Table of effective electron mass, transverse speed of sound and lattice parameter a: crystals of space group P-6 that contain nitrogen

The table gives effective electron mass, transverse speed of sound and lattice parameter a for 6 crystals of space group P-6 that contain nitrogen, calculated with PBE in the unnamed code. The column of mean atomic mass needs no calculation, only the formula.

```
crystal    electron mass (mₑ)  mean atomic mass (u)  transverse speed of sound (km/s)   a (Å)
Hf3Ge3N8                  0.3                  61.8                             2.370  8.5952
Hf3Si3N8                  0.4                  52.3                             2.637  8.3705
Sr6AlGaN6                 0.2                  50.5                             2.885  7.6310
Ge3Sn3N8                  0.1                  49.0                             3.062  8.5155
Zr3Si3N8                  0.5                  33.6                             3.046  8.4054
Ti3Si3N8                  1.2                  24.3                             4.213  8.0803
```

Of the crystals listed, Ti3Si3N8 has the highest transverse speed of sound (4.213 km/s). The lowest belongs to Hf3Ge3N8 (2.370 km/s). Broadly, as the mean atomic mass rises here, the transverse speed of sound falls. Ge3Sn3N8 goes against this. Its mean atomic mass is higher than that of Zr3Si3N8 (49.0 u against 33.6 u), yet its transverse speed of sound is higher (3.062 km/s against 3.046 km/s). Among the crystals, the 3 that contain silicon average 3.299 km/s in transverse speed of sound. The others average 2.772 km/s.